## Calculated values of elastic constant C44, elastic constant C33 and formation energy for crystals of space group R-3m

We calculate the elastic constant C44, elastic constant C33 and formation energy of 8 crystals of space group R-3m with vdW-DF-cx in SIESTA 5.4.2, and the table below gives the results.

| crystal | C44 (GPa) | C33 (GPa) | formation energy (eV/atom) |
|---|---|---|---|
| Ba2CuO2F | 14.8 | 43 | -2.54 |
| Cd2I3Cl | 5.9 | 21 | -1.07 |
| CaZnTe2 | 21.9 | 86 | -0.89 |
| NiCl2 | 7.4 | 28 | -0.84 |
| GaS | 12.2 | 40 | -0.78 |
| Sb2S3 | 29.9 | 42 | -0.41 |
| Sb2Se3 | 28.7 | 37 | -0.30 |
| Sb2Te3 | 41.8 | 64 | -0.14 |

The elastic constant C44 is highest for Sb2Te3, at 41.8 GPa, and lowest for Cd2I3Cl, at 5.9 GPa. We see formation energy and elastic constant C44 move together in most rows: a crystal with a higher formation energy usually has a higher elastic constant C44. NiCl2 and Ba2CuO2F go against this tendency. The formation energy of NiCl2 is higher (-0.84 eV/atom against -2.54 eV/atom), yet its elastic constant C44 is lower (7.4 GPa against 14.8 GPa). The elastic constant C44 goes up at some steps and down at others in the series Sb2S3 29.9 GPa, Sb2Se3 28.7 GPa, Sb2Te3 41.8 GPa. For the remaining crystals the mean elastic constant C44 is 12.4 GPa, while for the 3 that contain antimony it is 33.5 GPa.